**Data set of distance to the site's neighbours and change in volume per atom for point defects in crystals that contain boron**

This data set lists the distance to the site's neighbours and change in volume per atom of 12 point defects in crystals that contain boron, all calculated with LDA in CP2K 2026.2.

```
crystal   crystal structure                                              defect  mean distance to neighbours (Å)  change in volume (%)
BAs             zinc blende                                             3.7% Te                             2.20                   1.2
FeB4                   Pnnm                                             6.25% P                             1.86                   5.0
AlBN2                  C222       25% Si, +3% biaxial strain in the (110) plane                             1.78                   3.9
GaBSb2                  R3m                                            14.3% Sn                             2.70                   1.8
GaB4P2N3                R3m                          Pb-doped, cell of 40 atoms                             2.09                   2.7
B4AsPN2                  P1                                               25% C                             1.53                   1.2
InBPN                  P3m1                                              25% Sn                             2.25                   5.2
BAsC2                  Pmm2      6.25% O, +1% biaxial strain in the (100) plane                             1.98                   2.5
B13C2                  R-3m                                             1.92% N                             1.76                  -0.8
Ga2InBP4               Pmm2                                              25% Zn                             2.28                  -1.0
B4AsN3                 Pmm2                                            6.25% Ge                             1.85                   4.4
AlBPN                 P-6m2  8.33% Ti, +1.5% biaxial strain in the (0001) plane                             1.89                  -2.5
```

Of all crystals in the table, GaBSb2 with 14.3% Sn has the largest distance to the site's neighbours (2.70 Å) and B4AsPN2 with 25% C the smallest (1.53 Å). Knowing the change in volume per atom of a crystal in this set does not tell you much about its distance to the site's neighbours. If the table is split into the 3 crystals that contain gallium and the rest, the mean distance to the site's neighbours is 2.36 Å for the first group and 1.90 Å for the second.